This table covers 6 tellurium-doped crystals. Its columns give the distance to the site's neighbours and substitution energy. The numbers come from SevenNet-l3i5 calculations run in SevenNet.

| crystal | crystal structure | defect | mean distance to neighbours (Å) | substitution energy (eV) |
|---|---|---|---|---|
| BP | wurtzite | Te-doped, cell of 36 atoms | 2.1718 | 2.11 |
| Cu2O | Pn-3m | Te-doped, cell of 24 atoms | 2.2190 | 0.55 |
| Al2Ga4SbAs5 | P3m1 | Te-doped, cell of 36 atoms | 2.7235 | 0.23 |
| GaAlP2 | R3m | Te-doped, +4.5% biaxial strain in the (0001) plane, cell of 28 atoms | 2.7091 | 0.01 |
| PdSe2 | Pa-3 | Te-doped, cell of 24 atoms | 2.6784 | -0.03 |
| BaPtP | P2_13 | Te-doped, cell of 24 atoms | 2.9313 | -0.04 |

Which crystal has the largest distance to the site's neighbours? The answer is Te-doped BaPtP, with 2.9313 Å. The smallest distance to the site's neighbours is found for Te-doped BP, with 2.1718 Å. The substitution energy and the distance to the site's neighbours tend to move in opposite directions. Where the substitution energy is higher, the distance to the site's neighbours is usually smaller. A few crystals may not follow this. Be careful with this trend. For Te-doped Al2Ga4SbAs5, the substitution energy is 0.23 eV and the distance to the site's neighbours is 2.7235 Å. For Te-doped PdSe2, the substitution energy is -0.03 eV and the distance to the site's neighbours is 2.6784 Å. Here the higher substitution energy comes with a distance to the site's neighbours that is larger.

Each defect is neutral. Any atom that is added or removed is exchanged with its pure element.